## Calculated values for crystals of four elements: band gap, density, volume per atom and effective hole mass

Here we turn to 6 crystals of four elements. Their band gap, density, volume per atom and effective hole mass, as listed in the table, come from calculations with PBE performed in Quantum ESPRESSO 7.5. With PBE, calculated band gaps usually fall below the measured values. Whether every crystal listed here can actually be made is not something such calculations reveal, and some are known only on paper.

| crystal | structure | band gap (eV) | density (g/cm³) | volume per atom (Å³) | hole mass (mₑ) |
|---|---|---|---|---|---|
| Li2ZrMoO6 | R3 | 2.7 | 4.5 | 11.048 | 2.15 |
| Li2TiMoO6 | R3 | 2.7 | 4.1 | 10.369 | 2.12 |
| Li2TaNbO6 | P4/mmm | 1.6 | 5.1 | 12.397 | 1.76 |
| V4Co4Si3Sn | P-43m | 0.5 | 6.3 | 14.003 | 1.70 |
| La2MgTiO6 | P4/mmm | 1.9 | 6.1 | 12.240 | 0.99 |
| HfTiPb2O6 | Imm2 | 2.5 | 9.0 | 13.643 | 0.54 |

Taken together, the 3 crystals that contain titanium reach a mean band gap of 2.4 eV. For the remaining crystals the mean is 1.6 eV. The table shows a general tendency for the volume per atom to decrease with increasing band gap, even if individual crystals depart from it. Counter to this trend, the band gap of HfTiPb2O6 (2.5 eV) is larger than that of Li2TaNbO6 (1.6 eV), and yet the volume per atom of HfTiPb2O6 (13.643 Å³) is larger than that of Li2TaNbO6 (12.397 Å³).